Computed electron affinity and minimum direct gap in films that contain oxygen

Below are 10 films that contain oxygen. Their electron affinity and minimum direct gap come from PBE+D3(BJ) calculations run in CP2K 2026.2. All structures used here come from an earlier relaxation with PBEsol.

```
crystal	crystal structure	film	electron affinity (eV)	minimum direct gap (eV)
Al2GaInO6(10-10)	P-3m1	11.0 Å	4.3	1.719
KLaC2O6(100)	Pmn2_1	10.2 Å	2.3	3.502
Ge2SnO6(001)	C2/c	5.3 Å	5.7	1.358
ZnGaTlO4(11-20)	R3m	8.5 Å	5.4	0.643
La2SeO2(11-20)	P-3m1	4.0 Å	1.9	2.692
Ag2O(111)	Pn-3m	8.1 Å	4.6	0.562
MgZn2CdO4(010)	Cm	5.0 Å	4.1	1.575
Mg3ZnO4(110)	P4/mmm	10.6 Å	2.4	2.898
GeO2(100)	rutile	6.6 Å	6.1	2.416
Ca2SnO4(010)	Pbam	14.5 Å	2.5	2.772
```

No crystal here has an electron affinity above that of GeO2(100), which is 6.1 eV, and none has one below that of La2SeO2(11-20), which is 1.9 eV. As a tendency, the crystals with the larger electron affinities are those with the smaller minimum direct gaps, with some exceptions. GeO2(100) and Ag2O(111) go the other way. Although the electron affinity of GeO2(100) is larger (6.1 eV versus 4.6 eV), its minimum direct gap of 2.416 eV is larger than the 0.562 eV found for Ag2O(111).